# Ionisation energy, minimum direct gap and electron affinity across films with (10-10) faces

Take 8 films with (10-10) faces. Their ionisation energy, minimum direct gap and electron affinity, as listed below, were obtained from PBE calculations in SIESTA. The geometries were fixed in advance. They had been relaxed with PBEsol.

| crystal | crystal structure | film | ionisation energy (eV) | minimum direct gap (eV) | electron affinity (eV) |
|---|---|---|---|---|---|
| TaSiC2(10-10) | P6_3mc | 5.5 Å | 4.99 | 0.29 | 4.80 |
| GaN(10-10) | wurtzite | 5.5 Å | 5.63 | 2.18 | 3.59 |
| Al2BN3(10-10) | – | 8 Å, B at the surface | 6.45 | 3.38 | 3.09 |
| GaAs(10-10) | wurtzite | 13.9 Å | 4.81 | 0.96 | 3.85 |
| ScAl2N3(10-10) | – | 8 Å, Sc at the surface | 3.21 | 2.04 | 1.27 |
| SiGe(10-10) | wurtzite | 13.6 Å, H-capped | 4.34 | 0.80 | 3.54 |
| ZrSiC2(10-10) | P6_3mc | 5.7 Å | 2.71 | 0.50 | 2.49 |
| Li2HfF6(10-10) | P-31m | 4.3 Å | 8.51 | 7.69 | 0.87 |

The ionisation energy and the minimum direct gap tend to move together. A higher ionisation energy usually comes with a larger minimum direct gap. There can be exceptions. TaSiC2(10-10) and ScAl2N3(10-10) break the pattern. The ionisation energy of TaSiC2(10-10) is higher: 4.99 eV against 3.21 eV. But its minimum direct gap is smaller: 0.29 eV against 2.04 eV.